Crystals of space group C2/m: Debye temperature and density

I calculated the Debye temperature and density of 9 crystals of space group C2/m with PET-OMat-S in UPET 0.3.1, and the table below lists the results.

| crystal | elastic Debye temperature (K) | density (g/cm³) |
|---|---|---|
| AuPd3Sn4 | 167 | 9.6 |
| Al2GaTe3 | 240 | 5.5 |
| SrCaZn4P4 | 380 | 4.2 |
| InCo2CuO4 | 463 | 6.8 |
| Ta4NbCrC4 | 471 | 12.2 |
| FeNi4 | 482 | 8.8 |
| Ta3W2C5 | 525 | 14.7 |
| Nb4VN5 | 564 | 7.7 |
| NaLiCo2O4 | 648 | 4.9 |

In this set the Debye temperature is lowest for AuPd3Sn4 (167 K) and highest for NaLiCo2O4 (648 K). There is no clear tendency linking the density to the Debye temperature among these crystals. I note that InCo2CuO4 and Ta4NbCrC4 share nearly the same Debye temperature (463 K, 471 K) but differ clearly in density (6.8 g/cm³, 12.2 g/cm³).